### Calculated values of Fermi velocity and density for crystals of space group Fd-3m

For 7 crystals of space group Fd-3m, I calculated the Fermi velocity and density with PBE as implemented in VASP. The results are collected in the following table. Note on the mean atomic mass: it follows from the formula and does not depend on the calculations.

| crystal | mean atomic mass (u) | mean Fermi velocity (×10⁵ m/s) | density (g/cm³) |
|---|---|---|---|
| NaSb | 72.4 | 4.85 | 4.260 |
| NaAg | 65.4 | 9.09 | 4.978 |
| NaGe | 47.8 | 6.31 | 3.593 |
| MgZn | 44.8 | 12.21 | 4.135 |
| NaAu | 110.0 | 7.26 | 8.889 |
| ZnAu | 131.2 | 14.00 | 13.186 |
| LiIn | 60.9 | 6.38 | 4.928 |

Looking at the densities and mean atomic masses together, a higher density is mostly accompanied by a higher mean atomic mass. The tendency does not hold for NaAg and NaSb. The density of NaAg is higher (4.978 g/cm³, against 4.260 g/cm³ for NaSb). Its mean atomic mass is lower (65.4 u, against 72.4 u). I attribute the lower density of NaSb to the space its atoms occupy. Its volume per atom is 28.2 Å³, while that of NaAg is 21.8 Å³, and this difference more than offsets the higher mean atomic mass of NaSb. ZnAu has the highest density in the table, at 13.186 g/cm³, while the lowest density, 3.593 g/cm³, belongs to NaGe.